For 12 crystals that contain oxygen, we calculated the formation energy and volume per atom. The calculations used MACE-MPA-0 and were carried out in MACE 0.3.16. The calculations did not produce the mean atomic mass. It follows from the formula of each crystal.

```
crystal	structure	mean atomic mass (u)	formation energy (eV/atom)	volume per atom (Å³)
Hf2SiGeO8	I-4	49	-3.0262	10.25
ZrHf2SiO8	R3m	50	-3.1322	10.29
Mg3Ti2O7	Cmc2_1	23	-2.9927	10.47
LiInO2	P4/mmm	38	-1.4456	10.64
ScZr2TaO8	I-4	45	-3.3848	11.50
CaRuO3	cubic perovskite	38	-1.7983	12.19
La2ScGaO6	R-3	49	-3.2504	12.77
La2CdGeO6	P4/mmm	56	-2.3043	13.41
SiCO4	P-6m2	17	-1.7984	13.54
PbTiO3	R32	61	-2.3027	13.85
Ta3NbO10	Cm	57	-2.9581	14.27
ZrHfSiO6	P222_1	44	-3.1748	21.19
```

The formation energy and the mean atomic mass do not follow each other in any obvious way. LiInO2 has the highest formation energy in the table. The lowest belongs to ScZr2TaO8.